Calculated values of the electron affinity and mean nearest-neighbour distance follow for 14 films that contain phosphorus. The method is r2SCAN+D3(BJ)-ATM, and the program is the unnamed code.

<table>
<tr><th>crystal</th><th>crystal structure</th><th>film</th><th>electron affinity (eV)</th><th>mean nearest-neighbour distance (Å)</th></tr>
<tr><td>Sr2ZnAsP(110)</td><td>Cmc2_1</td><td>12.2 Å</td><td>1.7</td><td>2.626</td></tr>
<tr><td>RuPSe(010)</td><td>P2_1/c</td><td>11.8 Å</td><td>4.7</td><td>2.335</td></tr>
<tr><td>BaNaP(10-10)</td><td>P-62m</td><td>13.6 Å</td><td>1.5</td><td>3.032</td></tr>
<tr><td>BP(11-20)</td><td>R-3m</td><td>8.1 Å</td><td>5.0</td><td>1.812</td></tr>
<tr><td>La5As4P(010)</td><td>Immm</td><td>9.1 Å</td><td>3.6</td><td>3.022</td></tr>
<tr><td>ZnAlPS(11-20)</td><td>R3m</td><td>13.4 Å</td><td>3.9</td><td>2.296</td></tr>
<tr><td>AlGa3As2P2(010)</td><td>Cm</td><td>7.9 Å</td><td>4.1</td><td>2.355</td></tr>
<tr><td>Ga2SbP(11-20)</td><td>R3m</td><td>4.1 Å</td><td>3.7</td><td>2.371</td></tr>
<tr><td>CsCd4P3(11-20)</td><td>R-3m</td><td>8.7 Å</td><td>3.3</td><td>2.687</td></tr>
<tr><td>In4AsP3(11-20)</td><td>P3m1</td><td>10.5 Å</td><td>3.9</td><td>2.538</td></tr>
<tr><td>Al6As5P(10-10)</td><td>P31m</td><td>6.0 Å</td><td>4.4</td><td>2.406</td></tr>
<tr><td>Nb2AsP(010)</td><td>Pc</td><td>19.1 Å</td><td>4.0</td><td>2.530</td></tr>
<tr><td>GaIn4P5(11-20)</td><td>R3m</td><td>8.2 Å</td><td>3.9</td><td>2.466</td></tr>
<tr><td>InP(11-20)</td><td>wurtzite</td><td>8.4 Å</td><td>3.7</td><td>2.514</td></tr>
</table>

The mean nearest-neighbour distance tends to fall as the electron affinity rises. Al6As5P(10-10) and ZnAlPS(11-20) run against this tendency. Al6As5P(10-10) has the larger electron affinity, 4.4 eV against 3.9 eV, but its mean nearest-neighbour distance, 2.406 Å, is larger than the 2.296 Å of ZnAlPS(11-20). The same deviation also occurs for Nb2AsP(010) and Ga2SbP(11-20). With 4.0 eV, Nb2AsP(010) has the larger electron affinity of the two (Ga2SbP(11-20): 3.7 eV), yet its mean nearest-neighbour distance of 2.530 Å is larger than the 2.371 Å of Ga2SbP(11-20). The electron affinity ranges from 1.5 eV for BaNaP(10-10) to 5.0 eV for BP(11-20).